Computed band gap, density and volume per atom of crystals of space group P4/mmm

Here we have 8 crystals of space group P4/mmm. Their band gap, density and volume per atom were computed with r2SCAN+D3(BJ)-ATM, using the unnamed plane-wave code. Unlike the other columns, the mean atomic mass needs no calculation, since the formula fixes it.

```
crystal,band gap (eV),mean atomic mass (u),density (g/cm³),volume per atom (Å³)
Ti3NbN4,0.00,36.6,6.215,9.770
ScAlN2,1.12,25.0,4.176,9.937
NaLiH2,4.34,8.0,1.214,10.921
ZrTaC2,0.00,74.0,10.331,11.902
BaCaTi2O6,2.26,36.9,5.108,12.000
K3Ta2NbO9,2.02,47.7,6.261,12.661
K3Ta2NbS9,0.00,57.4,4.232,22.515
K3Ta2NbSe9,0.00,85.5,5.453,26.042
```

At one end of the volume per atom range we find K3Ta2NbSe9 with 26.042 Å³, and at the other end Ti3NbN4 with 9.770 Å³. The volume per atom and the mean atomic mass tend to go up together: where the volume per atom is larger, the mean atomic mass is mostly higher as well. Look at NaLiH2 and Ti3NbN4 to see that the rule is not strict: NaLiH2 has a larger volume per atom (10.921 Å³ against 9.770 Å³), but a lower mean atomic mass (8.0 u against 36.6 u). In the series K3Ta2NbO9 12.661 Å³, K3Ta2NbS9 22.515 Å³, K3Ta2NbSe9 26.042 Å³, only one element changes, moving down its group, and the volume per atom rises at every step.